Crystals of four elements: effective electron mass, effective hole mass and band gap

Calculated values of effective electron mass, effective hole mass and band gap are given below for 11 crystals of four elements. All were obtained with HLE16 using VASP. All crystal structures had first been relaxed with HSE06 before the values were calculated.

```
crystal     structure  electron mass (mₑ)  hole mass (mₑ)  band gap (eV)
AlGa2As2P        Imm2                 0.1            0.24           1.61
GaBAsP           Pmm2                 0.3            0.25           0.94
B8SbAsP6         Amm2                 0.3            0.29           1.58
BaCa3Sb2O        I4mm                 0.3            0.38           1.40
BaSr3Sb2O        I4mm                 0.3            0.42           1.55
Si2GeSn3N8         Cm                 0.2            0.83           1.56
SiGe2Sn3N8         Cm                 0.2            0.92           1.00
Cd2Cu3AgI8         C2                 0.6            1.15           2.82
CdCuAgI4          I-4                 0.6            1.21           2.92
Cd2CuAg3I8         C2                 0.6            1.44           3.00
Zn2GeSnO6          R3                 0.3            3.70           3.10
```

The band gap is mostly larger where the effective hole mass is larger. Against this trend, the band gap of SiGe2Sn3N8 (1.00 eV) is smaller than that of AlGa2As2P (1.61 eV), even though the effective hole mass of SiGe2Sn3N8 (0.92 mₑ) is larger than that of AlGa2As2P (0.24 mₑ).